We calculated the minimum direct gap and ionisation energy of 8 films that contain indium with LDA as implemented in VASP 6.6.1, and the table that follows reports the values obtained. The structures used here were not relaxed in the present calculations but had previously been relaxed with PBE.

| crystal | crystal structure | film | minimum direct gap (eV) | ionisation energy (eV) |
|---|---|---|---|---|
| InSb(110) | zinc blende | 14.1 Å | 0.3 | 4.73 |
| KInTe2(101) | I4/mcm | 11.3 Å | 1.3 | 5.01 |
| InCuO2(11-20) | P6_3/mmc | 8.4 Å | 0.2 | 5.06 |
| InAs(10-10) | wurtzite | 7.5 Å | 0.7 | 5.16 |
| GaInN2(010) | Pmc2_1 | 11.8 Å | 0.5 | 5.46 |
| AlIn2As3(11-20) | P3m1 | 4.3 Å | 1.7 | 5.51 |
| ScInCdO4(11-20) | R3m | 8.7 Å | 1.4 | 5.85 |
| InHO2(100) | Pmn2_1 | 11.7 Å | 1.4 | 6.70 |

The ionisation energy and the minimum direct gap broadly rise together: crystals whose ionisation energy is higher usually also have a larger minimum direct gap. One pair that departs from this trend is GaInN2(010) and KInTe2(101). Although the ionisation energy of GaInN2(010) is higher (5.46 eV compared with 5.01 eV), its minimum direct gap of 0.5 eV is smaller than the 1.3 eV found for KInTe2(101). If only the 3 crystals that contain oxygen are considered, the average ionisation energy is 5.87 eV, whereas the other crystals give an average of 5.17 eV. With ionisation energy values of 5.01 eV and 5.06 eV, KInTe2(101) and InCuO2(11-20) are nearly equal in this respect, while their minimum direct gap values, 1.3 eV and 0.2 eV, are clearly apart.